# Crystals of space group I4/mmm: maximum zone-centre phonon frequency without LO shift and volume per atom

Using PBEsol in CP2K, we calculated the maximum zone-centre phonon frequency without LO shift and volume per atom of 7 crystals of space group I4/mmm, and the results are listed below. The column for mean atomic mass is taken from the formula of each crystal, not from the calculations.

```
crystal   max. phonon at Γ, no LO shift (cm⁻¹)  mean atomic mass (u)  volume per atom (Å³)
Al2Ru                                    451.5                    52                 13.79
NbAl3                                    354.8                    43                 15.80
SrRh2P2                                  382.0                    71                 18.11
Ag3Sn                                    148.8                   111                 18.73
YAu2                                     178.8                   161                 20.14
K5Sr2Bi3                                 126.3                   100                 43.88
Ta2Te5                                   242.1                   143                 49.77
```

There is a general tendency for the maximum zone-centre phonon frequency without LO shift to be lower in crystals whose volume per atom is larger. Exceptions exist. For Ta2Te5, the volume per atom is 49.77 Å³ and the maximum zone-centre phonon frequency without LO shift 242.1 cm⁻¹, for Ag3Sn they are 18.73 Å³ and 148.8 cm⁻¹, so the volume per atom of Ta2Te5 is larger while its maximum zone-centre phonon frequency without LO shift is higher. For maximum zone-centre phonon frequency without LO shift, the extremes are Al2Ru (451.5 cm⁻¹), with the highest value, and K5Sr2Bi3 (126.3 cm⁻¹), with the lowest value.